## Table of volume per atom and elastic constant C11 for crystals of the CsCl type

Each row of the table is one of 8 crystals of the CsCl type. The columns hold volume per atom and elastic constant C11. These were obtained from calculations with LDA in GPAW.

\begin{tabular}{lrr}
\hline
crystal & volume per atom (Å³) & C11 (GPa) \\
\hline
TiOs & 14.004 & 516.6 \\
AlIr & 13.107 & 340.1 \\
AlRh & 12.932 & 322.5 \\
AlCo & 10.976 & 321.7 \\
HfCo & 14.603 & 257.4 \\
LuZn & 19.277 & 115.5 \\
GaAg & 16.208 & 85.5 \\
LiIn & 17.822 & 55.1 \\
\hline
\end{tabular}

For TiOs, the elastic constant C11 is 516.6 GPa. No other crystal in the table reaches this value. At the other end, LiIn has the lowest elastic constant C11, 55.1 GPa. As a rule, the elastic constant C11 is lower in crystals whose volume per atom is larger. Compare TiOs with AlCo. The volume per atom is 14.004 Å³ for TiOs and 10.976 Å³ for AlCo, so it is larger for TiOs. The elastic constant C11 is 516.6 GPa for TiOs and 321.7 GPa for AlCo, which is higher for TiOs. The series AlCo 321.7 GPa, AlRh 322.5 GPa, AlIr 340.1 GPa replaces one element by the next one down its group. Each step raises the elastic constant C11.